**Notes on volume per atom and density of crystals that contain tellurium**

I used the unnamed code with rVV10 to calculate the volume per atom and density of the 15 crystals that contain tellurium in this table. I did not calculate the mean atomic mass. It is fixed by the formula of each crystal.

| crystal | structure | mean atomic mass (u) | volume per atom (Å³) | density (g/cm³) |
|---|---|---|---|---|
| PbTe | Cmcm | 167.4 | 35.42 | 7.85 |
| ZrSn3Te8 | P-3m1 | 122.3 | 32.80 | 6.19 |
| TaSnTe4 | P2/m | 135.0 | 31.91 | 7.03 |
| ScInTe2Se | R3m | 98.8 | 29.69 | 5.53 |
| VGe2SbTe5 | P3m1 | 106.2 | 29.21 | 6.04 |
| GeTe | NiAs type | 100.1 | 28.86 | 5.76 |
| Cd3Sn3Te3SeS2 | Cm | 101.6 | 27.86 | 6.06 |
| Cd3SnTe2Se2 | Pm | 108.6 | 27.79 | 6.49 |
| WTe2 | R3m | 146.3 | 26.76 | 9.08 |
| SiSnTe | P4/nmm | 91.5 | 26.58 | 5.71 |
| Ta2Sn2TeSeS6 | P3m1 | 83.2 | 23.38 | 5.91 |
| MoTeS | P3m1 | 85.2 | 22.23 | 6.36 |
| Re2TeSe2S | P3m1 | 115.0 | 21.52 | 8.87 |
| Cu2Ge2TeSe2S | Pm | 73.7 | 21.07 | 5.81 |
| WMoTeS3 | P3m1 | 83.9 | 20.33 | 6.86 |

Sorting by volume per atom roughly sorts by mean atomic mass too, since larger volumes per atom tend to come with higher mean atomic masses. I note ScInTe2Se against WTe2 as an exception: the volume per atom is 29.69 Å³ vs. 26.76 Å³, so the volume per atom of ScInTe2Se is larger, while its mean atomic mass, 98.8 u, is lower than the 146.3 u I get for WTe2.

I see the same break in the pattern for GeTe compared with Re2TeSe2S. GeTe has a larger volume per atom, 28.86 Å³ to 21.52 Å³, while its mean atomic mass (100.1 u) is lower than that of Re2TeSe2S (115.0 u). Mean volume per atom: 22.73 Å³ for the 6 crystals that contain sulfur, 29.89 Å³ for the others. WTe2 and SiSnTe have nearly the same volume per atom (26.76 Å³ and 26.58 Å³) but clearly different mean atomic masses: 146.3 u and 91.5 u.